For this table we took 7 crystals that contain lanthanum and ran PBE0 calculations in VASP to get their band gaps. All the crystal structures had been relaxed beforehand with PBE, and those were the structures the calculations used. We did not compute the mean atomic mass. We just read it off the chemical formula.

\begin{tabular}{lrrr}
\hline
crystal & structure & band gap (eV) & mean atomic mass (u) \\
\hline
LaScSi2O7 & C2 & 7.269 & 32 \\
NaLaTi2O6 & Amm2 & 4.345 & 35 \\
La2YScO6 & Pm & 5.574 & 51 \\
LaTa2AlO8 & P2 & 5.849 & 55 \\
La2AlBiO6 & R-3 & 3.682 & 61 \\
La2TiPbO6 & R-3 & 4.012 & 63 \\
BaLa3Sb3S & P-6m2 & 1.581 & 119 \\
\hline
\end{tabular}

On the whole, mean atomic mass and band gap pulled in opposite directions here. Where the mean atomic mass was higher, the band gap was mostly smaller. Take LaTa2AlO8 and NaLaTi2O6. LaTa2AlO8 had a higher mean atomic mass (55 u vs. 35 u) but a larger band gap (5.849 eV vs. 4.345 eV), which went against the trend.